### Estimated Vickers hardness, Poisson's ratio, effective electron mass and bulk modulus across crystals of three elements

Below, 8 crystals of three elements are compared by their estimated Vickers hardness, Poisson's ratio, effective electron mass and bulk modulus. Every entry is a calculated result, obtained with LDA in the unnamed plane-wave code.

```
crystal          estimated Vickers hardness (GPa)  Poisson's ratio  electron mass (mₑ)  bulk modulus (GPa)
Si3SnC4 (P-43m)                             23.11            0.201               0.588              205.16
Ga2AsP (P3m1)                                7.64            0.243               0.101               81.80
Al2AsP (R3m)                                 6.67            0.273               0.311               82.44
SiSn3C4 (P-43m)                             16.04            0.232               0.472              162.83
Al2AsP (P3m1)                                6.66            0.273               0.321               82.45
B4P3N (Cm)                                  25.50            0.169               0.578              198.83
B4PN3 (Cm)                                  40.27            0.155               0.426              297.34
Ga2BP3 (Cc)                                 11.58            0.219               0.288              111.00
```

In general, the estimated Vickers hardness falls as the Poisson's ratio rises, though not in every case. The tendency does not hold for SiSn3C4 and Ga2BP3. Of the two, SiSn3C4 has the higher Poisson's ratio, at 0.232 compared with 0.219. Its estimated Vickers hardness, however, is higher: 16.04 GPa compared with 11.58 GPa.